For 14 crystals that contain phosphorus, the volume per atom, effective electron mass and minimum direct gap were calculated with PBE+D3 using CP2K, and the results are collected in the table below.

```
crystal    structure  volume per atom (Å³)  electron mass (mₑ)  minimum direct gap (eV)
Ga3As2P         P3m1                22.467               0.041                      0.5
AlIn3SbP3        R3m                26.759               0.057                      0.3
Ga2AsP           R3m                21.999               0.061                      0.8
AlIn2AsP2      I-4m2                24.983               0.074                      0.8
Ga4AsP3         Amm2                21.269               0.095                      1.1
Al2GaP2N       I-4m2                16.449               0.116                      0.4
Al2SbP         P-4m2                24.803               0.196                      0.6
Sr4P2O        I4/mmm                26.470               0.248                      1.3
Al6AsP5         P3m1                20.995               0.328                      2.3
Al4As3P          R3m                22.508               0.331                      2.0
Li5PH2        P4/mmm                13.110               0.473                      0.8
AlPO4            I-4                14.883               0.544                      5.8
GaPO4            I-4                14.717               0.564                      4.9
SbPF10           P-1                14.455               1.472                      3.6
```

At 1.472 mₑ, the effective electron mass of SbPF10 is the largest in the set. At the other end, Ga3As2P has an effective electron mass of 0.041 mₑ. The effective electron mass and the minimum direct gap broadly move together: crystals with a larger effective electron mass mostly show a larger minimum direct gap. For Al2GaP2N and Ga2AsP the pattern is reversed: Al2GaP2N has the larger effective electron mass (0.116 mₑ vs 0.061 mₑ) but the smaller minimum direct gap (0.4 eV vs 0.8 eV).